Computed formation energy and density of states near the Fermi level for crystals of two elements

We calculated the formation energy and density of states near the Fermi level of 12 crystals of two elements with r2SCAN+D3(BJ)+SOC, using the unnamed code, and collected the results in the table. You can get the mean atomic mass from the formula alone, without any calculation of the crystal.

| crystal | mean atomic mass (u) | formation energy (eV/atom) | DOS within 0.2 eV of the Fermi level (states/eV per atom) |
|---|---|---|---|
| Al7Cu (Cmmm) | 31.6 | -0.0093 | 0.316 |
| V3B2 (P4/mbm) | 34.9 | -0.8187 | 0.326 |
| Al7Ru (Cmmm) | 36.2 | -0.2023 | 0.448 |
| Al7Ag (Cmmm) | 37.1 | 0.0264 | 0.302 |
| Al7Ir (Cmmm) | 47.6 | -0.2514 | 0.313 |
| Nb3B2 (P4/mbm) | 60.1 | -0.7345 | 0.266 |
| Mo3B2 (P4/mbm) | 61.9 | -0.4177 | 0.458 |
| Nb2Mo3 (I4/mmm) | 94.7 | -0.1331 | 0.518 |
| Ta3B2 (P4/mbm) | 112.9 | -0.7640 | 0.245 |
| Ta2Mo3 (I4/mmm) | 129.9 | -0.2048 | 0.516 |
| W2Mo3 (I4/mmm) | 131.1 | 0.0013 | 0.477 |
| InPt3 (Cu3Au type) | 175.0 | -0.4074 | 0.683 |

Al7Ag has the highest formation energy, 0.0264 eV/atom, and V3B2 the lowest, -0.8187 eV/atom. In this table, formation energy and density of states near the Fermi level show no clear relation.